## The ionisation energy and electron affinity of sheets that contain selenium

Below are calculated values for 14 sheets that contain selenium. The table gives the ionisation energy and electron affinity, computed with optB86b-vdW in VASP. All structures come from an earlier relaxation with PBE+D3(BJ).

| crystal | form | ionisation energy (eV) | electron affinity (eV) |
|---|---|---|---|
| GeSnSe4 | 2 layers | 5.86 | 5.7 |
| GeSn3Se8 | 2 layers | 5.98 | 5.7 |
| HfSe2 | turned 180°, Se over Se | 6.27 | 5.7 |
| Zr2Se3S | 2 layers | 5.77 | 5.4 |
| Hf2TiSe6 | single layer | 5.40 | 5.4 |
| GaInSeS | 2 layers | 5.96 | 4.8 |
| BiSbTe2Se | 2 layers | 5.04 | 4.6 |
| BiAsTe2Se | single layer | 5.29 | 4.6 |
| Ga2TeSe | 2 layers | 5.51 | 4.5 |
| Mo2Se3S | 2 layers | 5.56 | 4.4 |
| GaSe | 4 layers | 5.34 | 4.3 |
| WMoSe4 | 3 layers | 5.10 | 4.2 |
| MoSe2 | single layer | 5.48 | 3.9 |
| W2TeSe3 | 2 layers | 4.62 | 3.6 |

The electron affinity and the ionisation energy tend to rise together. A larger electron affinity usually comes with a higher ionisation energy. An exception to the trend: BiSbTe2Se has a larger electron affinity than MoSe2 (4.6 eV against 3.9 eV), but a lower ionisation energy (5.04 eV against 5.48 eV). Hf2TiSe6 and Mo2Se3S also break the trend. Hf2TiSe6 has the larger electron affinity (5.4 eV against 4.4 eV), but its ionisation energy is lower (5.40 eV against 5.56 eV). Of the crystals in the table, 3 contain molybdenum. They average 4.2 eV in electron affinity. The remaining crystals average 4.9 eV.